### A table of Young's modulus, Poisson's ratio and longitudinal speed of sound for crystals that contain carbon

We calculated the Young's modulus, Poisson's ratio and longitudinal speed of sound for 16 crystals that contain carbon, using PET-MAD-S 1.6 in UPET, and collected the results in the table that follows. Keep in mind that the mean atomic mass is fixed by the formula and isn't calculated.

| crystal | Young's modulus (GPa) | Poisson's ratio | mean atomic mass (u) | longitudinal speed of sound (km/s) |
|---|---|---|---|---|
| Ti3Mo3C2N4 (P-3m1) | 429.47 | 0.24 | 42.63 | 8.57 |
| HfTiC2 (Pmmn) | 418.67 | 0.19 | 62.59 | 7.09 |
| Si4GeC5 (I-4m2) | 399.89 | 0.17 | 24.50 | 10.60 |
| ZrHf2C2N (P3m1) | 396.73 | 0.21 | 81.04 | 6.41 |
| GeSiC2 (I-42d) | 385.21 | 0.17 | 31.18 | 9.42 |
| HfTa3C4 (Pm-3m) | 378.33 | 0.25 | 96.17 | 5.68 |
| ZrTa6C7 (C2/m) | 368.66 | 0.26 | 90.07 | 5.83 |
| Zr5HfC3N3 (Cm) | 344.67 | 0.24 | 59.39 | 7.16 |
| Ti2Nb2CN3 (I4/mmm) | 343.16 | 0.28 | 41.95 | 8.12 |
| Ta4CN (P-3) | 330.15 | 0.28 | 124.97 | 5.26 |
| Nb5MoAs3C3 (P3m1) | 245.08 | 0.30 | 68.44 | 6.36 |
| TiNbCN (P-6m2) | 239.91 | 0.30 | 41.70 | 7.55 |
| Hf2TaSi3C6 (P3m1) | 229.34 | 0.29 | 57.85 | 6.36 |
| Nb6C2N (P312) | 186.69 | 0.35 | 66.16 | 6.22 |
| Si3Ge2SnC2 (P3m1) | 149.83 | 0.27 | 46.53 | 6.32 |
| Li4GeCS6 (Cm) | 29.72 | 0.32 | 25.40 | 4.49 |

If you sort by Young's modulus, the Poisson's ratios tend to drop as you go, so a higher Young's modulus mostly goes with a lower Poisson's ratio. Compare Ti3Mo3C2N4 with GeSiC2. The Young's modulus is higher for Ti3Mo3C2N4 (429.47 GPa against 385.21 GPa), but the Poisson's ratio of Ti3Mo3C2N4 is higher (0.24 against 0.17). Likewise, if you compare Nb5MoAs3C3 with Si3Ge2SnC2, you find that the Young's modulus of Nb5MoAs3C3 is higher, at 245.08 GPa versus 149.83 GPa, but the Poisson's ratio of Nb5MoAs3C3 (0.30) is higher than that of Si3Ge2SnC2 (0.27). Averaged over the 4 crystals that contain niobium, the Poisson's ratio is 0.31. For the remaining ones it is 0.24.